Defect formation energy and maximum atomic spin moment in point defects in crystals that contain tantalum, computed values

For 10 point defects in crystals that contain tantalum, defect formation energy and maximum atomic spin moment were computed using PBEsol in VASP 6.6.1, and the results are collected below.

| crystal | crystal structure | defect | defect formation energy (eV) | max. spin moment of an atom (μB) |
|---|---|---|---|---|
| TiTaAl3Co3 | P-4m2 | Ti-on-Ta antisite, cell of 32 atoms | -0.758 | 0.126 |
| TaCo3 | Cu3Au type | Ta vacancy, cell of 31 atoms | 3.615 | 1.043 |
| Na3TaS4 | P-43m | Ta vacancy, cell of 31 atoms | 9.364 | 0.705 |
| CaTaFe4 | F-43m | Ca vacancy, cell of 23 atoms | 1.268 | 1.935 |
| TaMnAl10 | P312 | Al vacancy (site 2 of 5), cell of 35 atoms | 1.490 | 0.000 |
| Na2TaNbO6 | R-3 | Na-on-Ta antisite, cell of 40 atoms | 14.110 | 0.360 |
| Ta2CoO6 | P4_2/mnm | Co-on-Ta antisite, cell of 36 atoms | 7.236 | 2.752 |
| NaLiTaNbO6 | R3 | Li vacancy, cell of 39 atoms | 5.487 | 0.074 |
| Ta2O5 | Pbam | Ta interstitial, cell of 29 atoms | 13.537 | 0.237 |
| TaNbCo4 | F-43m | Co-on-Ta antisite, cell of 24 atoms | 0.748 | 0.976 |

No clear relation between defect formation energy and maximum atomic spin moment shows up in this table. Mean defect formation energy: 10.092 eV for the 4 crystals that contain oxygen, 2.621 eV for all others. At 14.110 eV, the defect formation energy of the Na-on-Ta antisite in Na2TaNbO6 is the highest in the set, while the Ti-on-Ta antisite in TiTaAl3Co3 sits at the bottom with -0.758 eV. Neutral defects only. Atoms are exchanged with the pure elements in computing the energies.